Using VASP 6.6.1, the band gaps of 8 crystals of space group Fm-3m were calculated with LAK. The results are set out in the table below. The column for mean atomic mass is included for comparison. It is fixed by the formula rather than obtained from the calculations.

```
crystal    band gap (eV)  mean atomic mass (u)
Ge3Sn                0.0                 84.15
Cr3Mo                0.0                 62.98
Sr2FeBiO6            0.2                 53.61
La2ScInO6            3.1                 53.36
La2ScGaO6            3.6                 48.85
La2ScAlO6            3.7                 44.58
Sr2ZrFeO6            0.0                 41.83
Sr2TiFeO6            0.0                 37.49
```

There is no obvious connection here between band gap and mean atomic mass. The 3 crystals that contain lanthanum have a mean band gap of 3.5 eV, the others one of 0.0 eV.